**A table of calculated surface energy and mean nearest-neighbour distance for films with (110) faces**

Using GPAW and PBE, we determined the surface energy and mean nearest-neighbour distance of 9 films with (110) faces. The table summarizes these results.

```
crystal,crystal structure,film,surface energy (J/m²),mean nearest-neighbour distance (Å)
CoNiSi4(110),I4_1/amd,5.7 Å,1.583,2.316
WSiGe(110),I4mm,7.0 Å,1.911,2.554
LuPtBi(110),half-Heusler,9.4 Å,0.987,2.801
K(110),bcc,3.7 Å,0.102,4.541
SrCa(110),P4/mmm,17.3 Å,0.400,4.013
SrS(110),rock salt,8.6 Å,0.791,2.895
WMoSi3Ge(110),P4mm,6.9 Å,2.024,2.541
Cu(110),fcc,9.0 Å,1.526,2.508
GaSb(110),zinc blende,4.4 Å,0.365,2.642
```

The extremes of the surface energy were 2.024 J/m² for WMoSi3Ge(110) and 0.102 J/m² for K(110). A larger mean nearest-neighbour distance was, as a rule, accompanied by a lower surface energy. The tendency did not hold for WSiGe(110) compared with Cu(110): with a larger mean nearest-neighbour distance (2.554 Å against 2.508 Å), WSiGe(110) had a higher surface energy, 1.911 J/m² against 1.526 J/m². A second deviation was observed for SrS(110), whose mean nearest-neighbour distance of 2.895 Å exceeded the 2.642 Å of GaSb(110), and whose surface energy of 0.791 J/m² was nonetheless higher than that of GaSb(110) (0.365 J/m²). Averaged over the 3 crystals that contain silicon, the surface energy was 1.839 J/m². The remaining crystals averaged 0.695 J/m².